Table 1 gives calculated values of distance to the site's neighbours, change in volume per atom and substitution energy for 10 point defects in crystals that contain zirconium. The calculations used PET-OMat-S and were run in UPET.

| crystal | crystal structure | defect | mean distance to neighbours (Å) | change in volume (%) | substitution energy (eV) |
|---|---|---|---|---|---|
| ZrN | rock salt | Ca-doped, cell of 54 atoms | 2.370 | 0.49 | 0.919 |
| ZrSiS | P4/nmm | As-doped, cell of 24 atoms | 2.707 | 0.59 | 0.079 |
| ZrHfN2 | P4/mmm | B-doped, cell of 32 atoms | 2.292 | 1.27 | 2.224 |
| ZrGa3 | I4/mmm | Sc-doped, cell of 36 atoms | 2.935 | 0.03 | 0.202 |
| Ba2ZrHfO6 | P4/mmm | Na-doped, cell of 30 atoms | 3.011 | -0.84 | 4.146 |
| ZrGaCo2 | Heusler | Al-doped, cell of 32 atoms | 2.612 | 0.00 | -0.340 |
| ZrHf | WC type | Y-doped, cell of 36 atoms | 3.232 | 0.69 | 0.367 |
| ZrHfCN | R3m | P-doped, cell of 32 atoms | 2.461 | 3.16 | 2.854 |
| Zr5Si3 | P6_3/mcm | Ge-doped, cell of 48 atoms | 2.958 | 0.17 | 0.024 |
| Zr5Ge3 | P6_3/mcm | Sn-doped, cell of 32 atoms | 3.029 | 1.25 | 0.840 |

Knowing the change in volume per atom of a crystal in this table says little about its distance to the site's neighbours. Averaged over the 3 crystals that contain nitrogen, the distance to the site's neighbours is 2.374 Å. For the rest of the table the mean is 2.926 Å.

Only neutral defects are treated. The reference for the exchanged atoms is the pure elements.